Calculated degree of spin polarisation near the Fermi level and formation energy of crystals of space group P4/mmm

Each row of the table is one of 9 crystals of space group P4/mmm. The degree of spin polarisation near the Fermi level and formation energy are given for each. The calculations used PBE and were run in GPAW 26.7.0.

| crystal | degree of spin polarisation (%) | formation energy (eV/atom) |
|---|---|---|
| MnCrTl2Cl6 | 96.62 | -1.040 |
| FeCu3 | 47.96 | 0.081 |
| Ca2TaFeO6 | 50.95 | -2.494 |
| Mn3Zn2In | 48.76 | 0.135 |
| MgFeCo2 | 39.91 | 0.038 |
| MnFeNi6 | 39.20 | -0.107 |
| SrCaV2O6 | 11.88 | -2.684 |
| MnNi6Pt | 51.06 | -0.064 |
| Mn6GaCdC2 | 29.80 | -0.043 |

In this table, knowing the degree of spin polarisation near the Fermi level of a crystal tells you little about its formation energy. The two are not clearly linked. In this set, Mn3Zn2In has the highest formation energy: 0.135 eV/atom. SrCaV2O6 lies at the other end, with -2.684 eV/atom. Look at the 5 crystals that contain manganese. On average their formation energy is -0.224 eV/atom. For all the others it is -1.265 eV/atom.

Some of these crystals exist only on paper. Calculations like these do not settle whether they can be made.